## Elastic constant C44, Poisson's ratio and elastic constant C12 of crystals that contain ruthenium

The table lists the elastic constant C44, Poisson's ratio and elastic constant C12 of 6 crystals that contain ruthenium. All values were calculated with PET-OMat-S in UPET.

```
crystal	structure	C44 (GPa)	Poisson's ratio	C12 (GPa)
Sc4Al3Ru	Im-3m	97.66	0.24	75.5
Co3NiRu	R3m	92.08	0.28	141.0
Cu3Ru	P4/mmm	90.01	0.36	138.8
Ti2Al2Ni2CuRu	P4mm	71.87	0.33	124.5
TiTaRhRu	P4mm	67.53	0.35	137.2
Ru4SiPb3	R3	20.05	0.38	101.1
```

The highest elastic constant C12 in the table belongs to Co3NiRu, at 141.0 GPa. The lowest belongs to Sc4Al3Ru, at 75.5 GPa. There is no clear link between the elastic constant C12 and the elastic constant C44 in this set.